## A computational survey of gap between filled and empty levels and maximum shift of a host atom in tellurium interstitials

For 12 tellurium interstitials, the table lists the gap between filled and empty levels and maximum shift of a host atom as computed with PBEsol. I ran all calculations in VASP.

| crystal | crystal structure | defect | gap between filled and empty levels (eV) | max. shift of a host atom (Å) |
|---|---|---|---|---|
| Te | P3_121 | Te interstitial, cell of 28 atoms | 0.00 | 1.02 |
| Hf2Sn2TeS7 | Cm | Te interstitial, cell of 25 atoms | 0.00 | 0.20 |
| PtTe2 | Pa-3 | Te interstitial, cell of 25 atoms | 0.00 | 2.15 |
| ZrSiTe | P4/nmm | Te interstitial, cell of 25 atoms | 0.00 | 2.21 |
| ReTeS | F-43m | Te interstitial, cell of 25 atoms | 0.05 | 1.33 |
| Ba2ZrTe2S2 | I4/mmm | Te interstitial, cell of 36 atoms | 0.07 | 1.35 |
| MgCd3Te2Se2 | Pm | Te interstitial, cell of 33 atoms | 0.55 | 1.43 |
| NaSbTe2 | R-3m | Te interstitial, cell of 29 atoms | 0.58 | 1.13 |
| ZnCdTe2 | R3m | Te interstitial, −3% biaxial strain in the (0001) plane, cell of 29 atoms | 0.74 | 1.98 |
| MgCdTe2 | P-4m2 | Te interstitial, cell of 33 atoms | 1.27 | 1.43 |
| CaTe | rock salt | Te interstitial, cell of 33 atoms | 1.27 | 1.27 |
| KLiTe | P4/nmm | Te interstitial, +1.5% biaxial strain in the (001) plane, cell of 25 atoms | 1.54 | 1.13 |

I find no clear relation between the maximum shift of a host atom and the gap between filled and empty levels in this set. The Te interstitial in ZrSiTe shows the largest maximum shift of a host atom in the table, 2.21 Å, while the Te interstitial in Hf2Sn2TeS7 shows the smallest, 0.20 Å.